Calculated band gap and mean nearest-neighbour distance for a set of sheets that contain antimony

Gathered in the table are 14 sheets that contain antimony, together with their band gap and mean nearest-neighbour distance as calculated with CP2K 2026.2 using optB88-vdW.

| crystal | form | band gap (eV) | mean nearest-neighbour distance (Å) |
|---|---|---|---|
| BiSb5Se9 | single layer | 0.67 | 2.882 |
| Sb2Se3 | parallel, Se over Sb | 0.41 | 2.882 |
| Bi2Sb4Se9 | single layer | 0.69 | 2.881 |
| Sb2Te3 | single layer | 0.72 | 3.094 |
| In2Sb2Te5S | single layer | 0.52 | 2.866 |
| BiSb3Te6 | single layer | 0.80 | 3.076 |
| Bi2Sb2Te5S | single layer | 0.86 | 2.991 |
| GeSb2Te2S2 | 2 layers | 0.00 | 2.849 |
| InSbTe2Se | single layer | 0.56 | 2.980 |
| Sb2As2Te5S | single layer | 0.29 | 2.838 |
| Bi5SbSe9 | single layer | 0.84 | 2.913 |
| Bi5SbS9 | single layer | 0.96 | 2.779 |
| BiSb3S6 | single layer | 0.89 | 2.680 |
| Sb2S3 | single layer | 0.81 | 2.760 |

The mean nearest-neighbour distances do not follow the band gaps in any recognisable way across these crystals. The mean nearest-neighbour distance spans the range from 2.680 Å for BiSb3S6 to 3.094 Å for Sb2Te3.